Elastic constant C33, maximum zone-centre phonon frequency without LO shift, elastic constant C13 and elastic constant C12 across crystals that contain molybdenum

The table below gives elastic constant C33, maximum zone-centre phonon frequency without LO shift, elastic constant C13 and elastic constant C12 for 8 crystals that contain molybdenum, all calculated with PET-OMat-S using UPET.

| crystal | structure | C33 (GPa) | max. phonon at Γ, no LO shift (cm⁻¹) | C13 (GPa) | C12 (GPa) |
|---|---|---|---|---|---|
| TiMoN2 | P-3m1 | 624.2 | 562.4 | 209.0 | 154.4 |
| Ta2W4Mo | R-3m | 382.8 | 227.4 | 197.0 | 189.5 |
| WMoB | P3m1 | 448.4 | 679.6 | 183.4 | 156.4 |
| RuMoSi | P-62m | 333.9 | 433.7 | 180.8 | 159.1 |
| CoNiMo2 | P4/mmm | 415.5 | 232.1 | 139.7 | 319.7 |
| HfVMoC2 | R3m | 404.3 | 651.3 | 138.5 | 109.5 |
| Hf2MoC3 | P6_3mc | 169.3 | 677.8 | 137.7 | 175.5 |
| FeMoGe | P-62m | 242.4 | 324.9 | 134.9 | 91.4 |

Elastic constant C13 ranges from 134.9 GPa for FeMoGe up to 209.0 GPa for TiMoN2. Crystals with a higher elastic constant C13 mostly have a higher elastic constant C33 as well, though not in every case. Ta2W4Mo does not fit the trend. Compared with CoNiMo2, its elastic constant C13 is higher (197.0 GPa against 139.7 GPa), while its elastic constant C33 is lower (382.8 GPa against 415.5 GPa).